Volume per atom and density for crystals that contain cobalt

For 9 crystals that contain cobalt, the table gives the volume per atom and density, as calculated with PBEsol in VASP.

| crystal | volume per atom (Å³) | density (g/cm³) |
|---|---|---|
| ScCoTe (P-43m) | 19.1 | 6.703 |
| Al8CoNi4Cu (P2/m) | 13.0 | 5.219 |
| La2CoO4 (Cmce) | 12.9 | 7.358 |
| Ta3CoPd2Ge3 (Amm2) | 14.9 | 12.773 |
| Fe4Co (Fmmm) | 10.9 | 8.599 |
| MnCo6Pt (P4/mmm) | 11.1 | 11.250 |
| Cd2Co (Fddd) | 17.1 | 9.194 |
| Ti2TaNbCo12 (I4/mmm) | 11.2 | 9.956 |
| Ti3NbCo12 (Cmmm) | 11.1 | 8.849 |

- No clear link between volume per atom and density is visible here.
- ρ = (mean atomic mass / volume per atom) × 1.6605, with mass in u, volume in Å³, and ρ in g/cm³.
- Range of the density: from 5.219 g/cm³ for Al8CoNi4Cu to 12.773 g/cm³ for Ta3CoPd2Ge3.